# Films that contain tantalum, computed surface energy, density of states near the Fermi level and mean nearest-neighbour distance

The table lists the surface energy, density of states near the Fermi level and mean nearest-neighbour distance of 13 films that contain tantalum, calculated with PBE in the unnamed plane-wave code.

| crystal | crystal structure | film | surface energy (J/m²) | DOS within 0.2 eV of the Fermi level (states/eV per atom) | mean nearest-neighbour distance (Å) |
|---|---|---|---|---|---|
| ScTaFeCo(110) | P4mm | 6.5 Å | 2.0 | 0.92 | 2.5537 |
| TaSi2(0001) | P6_222 | 6.6 Å | 2.3 | 0.86 | 2.6068 |
| TaW2N3(11-20) | P-6m2 | 4.4 Å | 2.2 | 0.72 | 2.1110 |
| TaN(11-20) | WC type | 13.3 Å | 3.1 | 0.38 | 2.1855 |
| TaNbAsP(100) | Imm2 | 6.7 Å | 2.3 | 0.65 | 2.4937 |
| Ta3CN2(010) | Amm2 | 18.4 Å | 3.0 | 0.35 | 2.0766 |
| TaWSi2Ge2(100) | C2/m | 12.3 Å | 1.7 | 0.56 | 2.6397 |
| TaNb2P3(11-20) | P-6m2 | 8.3 Å | 2.4 | 0.52 | 2.4937 |
| Ta4NbC5(100) | C2/m | 9.1 Å | 3.3 | 0.31 | 2.1116 |
| Ta2NbGe6(001) | C222 | 13.6 Å | 1.7 | 0.64 | 2.6212 |
| TaMn(100) | Cmmm | 8.0 Å | 2.3 | 0.76 | 2.5413 |
| Sc2Ta2GaAs(110) | F222 | 4.5 Å | 1.5 | 0.88 | 2.7182 |
| TaW3(0001) | R-3m | 3.7 Å | 3.3 | 1.20 | 2.5202 |

Where the surface energy is higher, the mean nearest-neighbour distance is usually smaller. One case against the trend: for TaW3(0001) the surface energy is 3.3 J/m² and the mean nearest-neighbour distance is 2.5202 Å, for TaW2N3(11-20) the surface energy is 2.2 J/m² and the mean nearest-neighbour distance is 2.1110 Å. The higher surface energy here comes with the larger mean nearest-neighbour distance.